Listed below are the ionisation energy, band gap and electron affinity of 13 films with (11-20) faces, each of them calculated at the LDA level with SIESTA 5.4.2. Structural relaxation had been performed earlier with PBE, and the resulting crystal structures were used as they were.

| crystal | crystal structure | film | ionisation energy (eV) | band gap (eV) | electron affinity (eV) |
|---|---|---|---|---|---|
| Sr2H3I(11-20) | P-3m1 | 10.6 Å | 3.5 | 2.222 | 1.25 |
| Al2InSb3(11-20) | P3m1 | 6.7 Å | 4.9 | 0.186 | 4.72 |
| AlBN2(11-20) | R3m | 7.2 Å | 5.1 | 1.874 | 3.22 |
| SiGe(11-20) | P3m1 | 4.0 Å, H-capped | 5.1 | 2.056 | 3.05 |
| InSb(11-20) | wurtzite | 4.7 Å | 5.1 | 1.421 | 3.70 |
| Si5Sn(11-20) | P3m1 | 4.0 Å, H-capped | 5.2 | 2.003 | 3.17 |
| Si3Sn(11-20) | P3m1 | 6.1 Å, H-capped | 5.2 | 1.924 | 3.26 |
| Ga5As4P(11-20) | R3m | 8.1 Å | 5.2 | 1.103 | 4.09 |
| Ga2InSbAs2(11-20) | P3m1 | 4.3 Å | 5.2 | 1.328 | 3.88 |
| Ga2In3AsP4(11-20) | R3m | 4.1 Å | 5.5 | 1.800 | 3.71 |
| GaAlN2(11-20) | R3m | 7.9 Å | 5.8 | 1.827 | 4.02 |
| ZnGeN2(11-20) | R3m | 6.4 Å | 5.9 | 0.736 | 5.17 |
| InGaZnO4(11-20) | R3m | 6.7 Å | 6.7 | 1.525 | 5.17 |

Within this set, Sr2H3I(11-20) has the largest band gap, at 2.222 eV, whereas Al2InSb3(11-20) has the smallest band gap, at 0.186 eV. The electron affinity and the band gap tend to run in opposite directions here: a larger electron affinity usually goes together with a smaller band gap. GaAlN2(11-20) runs against this tendency: its electron affinity of 4.02 eV is larger than that of InSb(11-20) (3.70 eV), yet its band gap, 1.827 eV, is larger than the 1.421 eV found for InSb(11-20). A further exception is found for InGaZnO4(11-20) and Ga5As4P(11-20). Of the two, InGaZnO4(11-20) has the larger electron affinity (5.17 eV against 4.09 eV), yet its band gap of 1.525 eV is larger than the 1.103 eV of Ga5As4P(11-20). Taken as a group, the 3 crystals that contain antimony show a mean band gap of 0.978 eV, compared with 1.707 eV for the others.